Calculated density of states near the Fermi level and defect formation energy of point defects in crystals that contain molybdenum

Each row of the table is one of 12 point defects in crystals that contain molybdenum. The columns give the density of states near the Fermi level and defect formation energy from r2SCAN calculations. VASP was used for all of them.

| crystal | crystal structure | defect | DOS within 0.4 eV of the Fermi level (states/eV per atom) | defect formation energy (eV) |
|---|---|---|---|---|
| TiMo8 | I4/mmm | H interstitial, cell of 28 atoms | 0.5 | 0.0 |
| OsMo3 | Pm-3n | Os-on-Mo antisite, cell of 32 atoms | 0.9 | 0.3 |
| WMoC | I-4m2 | C vacancy (next to 4 Mo and 2 W), cell of 29 atoms | 0.4 | 0.7 |
| TaWMoSi6 | Cm | H interstitial, cell of 28 atoms | 0.2 | 0.8 |
| GaMo2C | P6_3/mmc | Mo-on-Ga antisite, cell of 32 atoms | 0.6 | 1.7 |
| WMoSi4C6 | P3m1 | C vacancy (site 5 of 6), cell of 47 atoms | 0.3 | 2.0 |
| Zr3MoC4 | R-3m | Mo-on-Zr antisite (site 1 of 2), cell of 32 atoms | 0.3 | 2.1 |
| WMo | CsCl type | W vacancy, cell of 31 atoms | 0.5 | 3.4 |
| TaMoCN | P3m1 | Mo vacancy (site 2 of 2), cell of 31 atoms | 0.4 | 3.4 |
| W6Mo | C2/m | W vacancy (next to 1 Mo and 7 W), cell of 27 atoms | 0.5 | 3.6 |
| V3Mo5 | Im-3m | V vacancy, cell of 31 atoms | 0.7 | 3.6 |
| Sr2AlMoO6 | Fm-3m | O vacancy, cell of 39 atoms | 0.2 | 5.6 |

The density of states near the Fermi level does not follow the defect formation energy in any clear way. Neither rises nor falls with the other. The defect formation energy is highest for the O vacancy in Sr2AlMoO6 (5.6 eV). It is lowest for the H interstitial in TiMo8 (0.0 eV).